The table below lists the volume per atom, density of states near the Fermi level and Fermi velocity of 8 crystals of space group R-3m, all calculated with optPBE-vdW in VASP.

```
crystal  volume per atom (Å³)  DOS within 0.2 eV of the Fermi level (states/eV per atom)  mean Fermi velocity (×10⁵ m/s)
TiAlN2                   9.13                                                       0.36                            4.61
TiVN2                    9.23                                                       0.58                            4.40
TiMoN2                   9.96                                                       0.58                            4.95
TiNbN2                  10.29                                                       0.45                            6.87
CuAuO2                  14.88                                                       0.52                            3.13
CdSiN2                  16.11                                                       0.21                            2.32
CdGeN2                  17.04                                                       0.18                            2.44
SiSn                    28.17                                                       0.22                            4.40
```

The largest volume per atom in the table belongs to SiSn (28.17 Å³), the smallest to TiAlN2 (9.13 Å³). The density of states near the Fermi level and the volume per atom run roughly against each other: a higher density of states near the Fermi level usually comes with a smaller volume per atom. TiMoN2 and TiAlN2 go against this trend. TiMoN2 has the higher density of states near the Fermi level of the two (0.58 states/eV per atom against 0.36 states/eV per atom), yet its volume per atom, 9.96 Å³, is larger than that of TiAlN2, 9.13 Å³. Among the entries, 4 crystals contain titanium. Their volume per atom averages 9.65 Å³, while the others average 19.05 Å³.